The table lists the volume per atom, density of states near the Fermi level and maximum zone-centre phonon frequency without LO shift of 14 crystals that contain platinum, calculated with PBEsol in VASP 6.6.1. The mean atomic mass is not a computed result. It follows from the chemical formula.

| crystal | structure | volume per atom (Å³) | DOS within 0.2 eV of the Fermi level (states/eV per atom) | mean atomic mass (u) | max. phonon at Γ, no LO shift (cm⁻¹) |
|---|---|---|---|---|---|
| PtRuO4 | Cmmm | 10.6 | 0.62 | 60.02 | 726.51 |
| CuPtO2 | R-3m | 10.9 | 0.84 | 72.66 | 612.66 |
| PtO2 | rutile | 10.9 | 0.51 | 75.69 | 738.22 |
| CoPtSi2 | P4/mmm | 12.3 | 0.61 | 77.55 | 394.45 |
| AlCo2Pt | I4/mmm | 12.3 | 1.09 | 84.98 | 311.01 |
| NiPt | CsCl type | 12.7 | 1.67 | 126.89 | 219.05 |
| PtRu9 | P-6m2 | 13.5 | 0.85 | 110.47 | 276.47 |
| AlPt | CsCl type | 14.3 | 0.34 | 111.03 | 225.35 |
| Ga3Pt | Pm-3n | 15.5 | 0.39 | 101.06 | 287.40 |
| NbPt | R-3m | 16.0 | 0.77 | 143.99 | 180.91 |
| PtGe | Pnma | 16.2 | 0.25 | 133.86 | 252.22 |
| ZnPt | NiAs type | 16.5 | 0.27 | 130.23 | 191.40 |
| TaPtSi | half-Heusler | 17.5 | 1.16 | 134.71 | 245.62 |
| BaPtPb | P-6m2 | 29.5 | 0.63 | 179.87 | 131.66 |

The maximum zone-centre phonon frequency without LO shift ranges from 131.66 cm⁻¹ for BaPtPb to 738.22 cm⁻¹ for PtO2. Where the mean atomic mass is higher, the maximum zone-centre phonon frequency without LO shift is mostly lower.

PtGe and NiPt depart from this. PtGe has the higher mean atomic mass (133.86 u against 126.89 u), yet its maximum zone-centre phonon frequency without LO shift is higher (252.22 cm⁻¹ against 219.05 cm⁻¹). Averaged over the 3 crystals that contain oxygen, the maximum zone-centre phonon frequency without LO shift is 692.46 cm⁻¹. The remaining crystals average 246.87 cm⁻¹.